Crystals that contain strontium: Debye temperature, volume per atom, minimum optical phonon frequency and density

This table holds calculated Debye temperature, volume per atom, minimum optical phonon frequency and density for 11 crystals that contain strontium. The method is PET-OMat-S, and the program is UPET 0.3.1.

| crystal | structure | elastic Debye temperature (K) | volume per atom (Å³) | min. optical phonon at Γ (cm⁻¹) | density (g/cm³) |
|---|---|---|---|---|---|
| BaSrHf2O6 | Fm-3m | 485 | 14.506 | -110.3 | 7.760 |
| SrCo2O3 | Cmmm | 463 | 13.691 | 124.0 | 5.124 |
| Sr2MnTeO6 | C2/m | 408 | 13.528 | 66.1 | 5.570 |
| SrMg2AsP | P3m1 | 380 | 24.484 | 108.7 | 3.284 |
| SrPtSi3 | I4mm | 343 | 18.832 | 117.3 | 6.471 |
| SrTiNi2As2 | R3m | 331 | 18.782 | 72.1 | 5.934 |
| SrLiGaP2 | I-4m2 | 324 | 20.049 | 76.1 | 3.748 |
| SrCu2S2 | I4/mmm | 293 | 17.971 | 77.9 | 5.153 |
| SrAlGaS4 | P4/nbm | 293 | 24.305 | 55.2 | 3.051 |
| SrYMg4 | P6_3mc | 272 | 28.221 | 58.6 | 2.685 |
| Sr2SbCl | P3m1 | 142 | 40.623 | 63.5 | 3.397 |

The highest Debye temperature belongs to BaSrHf2O6 (485 K), the lowest to Sr2SbCl (142 K). A larger volume per atom tends to go with a lower Debye temperature. Against this tendency, the volume per atom of SrMg2AsP exceeds that of SrCu2S2 (24.484 Å³ against 17.971 Å³), while its Debye temperature is higher: 380 K against 293 K. Any negative value in the table is an imaginary frequency, which shows that the structure is not stable in this form. These calculations do not show whether all of these crystals can be made. Some exist only on paper.